## Crystals that contain copper: calculated Fermi velocity, density of states near the Fermi level and volume per atom

The Fermi velocity, density of states near the Fermi level and volume per atom shown in the table for 10 crystals that contain copper are not measured but computed, using PW91 as implemented in VASP.

```
crystal   structure  mean Fermi velocity (×10⁵ m/s)  DOS within 0.2 eV of the Fermi level (states/eV per atom)  volume per atom (Å³)
Cu2IN            C2                           3.231                                                      0.732                20.352
NiCuAgSn      F-43m                           8.080                                                      0.413                15.482
ZrAlCu2     Heusler                           6.985                                                      0.324                15.293
Ti2CuRu      P4/mmm                           2.598                                                      0.988                14.602
CuMo           R-3m                           5.731                                                      0.749                14.248
CuW          P4/mmm                           5.088                                                      0.772                14.085
NiCu2Hg      P4/mmm                           5.100                                                      0.330                13.998
AlCu2Pt     Heusler                          10.117                                                      0.327                13.555
AlCu2Ru     Heusler                           3.757                                                      0.625                13.077
BeNiCu2      P4/mmm                           6.519                                                      0.279                10.689
```

Ti2CuRu stands out with a density of states near the Fermi level of 0.988 states/eV per atom, the highest in the table, while the density of states near the Fermi level of BeNiCu2, at 0.279 states/eV per atom, is the lowest. If we order the crystals by Fermi velocity, we see that those with a higher Fermi velocity mostly have a lower density of states near the Fermi level, though not in every case. Compare NiCuAgSn with BeNiCu2: NiCuAgSn has the higher Fermi velocity, 8.080 ×10⁵ m/s against 6.519 ×10⁵ m/s, while its density of states near the Fermi level of 0.413 states/eV per atom is higher than the 0.279 states/eV per atom of BeNiCu2. A close similarity in Fermi velocity does not guarantee one in density of states near the Fermi level. CuW (5.088 ×10⁵ m/s) and NiCu2Hg (5.100 ×10⁵ m/s) are a case in point, with a density of states near the Fermi level of 0.772 states/eV per atom and 0.330 states/eV per atom.